### Table of density, volume per atom, lattice parameter c and net spin moment per atom for crystals of the NiAs type

Unnamed-code calculations with PBEsol supplied the density, volume per atom, lattice parameter c and net spin moment per atom of the 10 crystals of the NiAs type tabulated below.

| crystal | density (g/cm³) | volume per atom (Å³) | c (Å) | net moment per atom (μB) |
|---|---|---|---|---|
| CrAs | 6.9 | 15.29 | 5.517 | 1.121 |
| VSe | 6.5 | 16.63 | 5.750 | 1.008 |
| SmGd | 7.8 | 32.54 | 11.670 | 7.008 |
| CrS | 5.2 | 13.37 | 5.498 | 1.184 |
| MnAs | 7.3 | 14.74 | 5.338 | 1.216 |
| MnSb | 7.8 | 18.78 | 5.447 | 1.427 |
| SmY | 6.2 | 32.18 | 11.646 | 3.336 |
| NdSm | 7.6 | 32.24 | 11.582 | 5.291 |
| CrSb | 7.5 | 19.31 | 5.729 | 1.303 |
| CrTe | 7.1 | 20.87 | 5.919 | 1.691 |

SmGd shows the largest net spin moment per atom in the table (7.008 μB), while VSe shows the smallest (1.008 μB). Crystals with a larger volume per atom tend to have a larger net spin moment per atom as well. Against the trend, VSe combines a larger volume per atom than CrS (16.63 Å³ versus 13.37 Å³) with a smaller net spin moment per atom (1.008 μB versus 1.184 μB).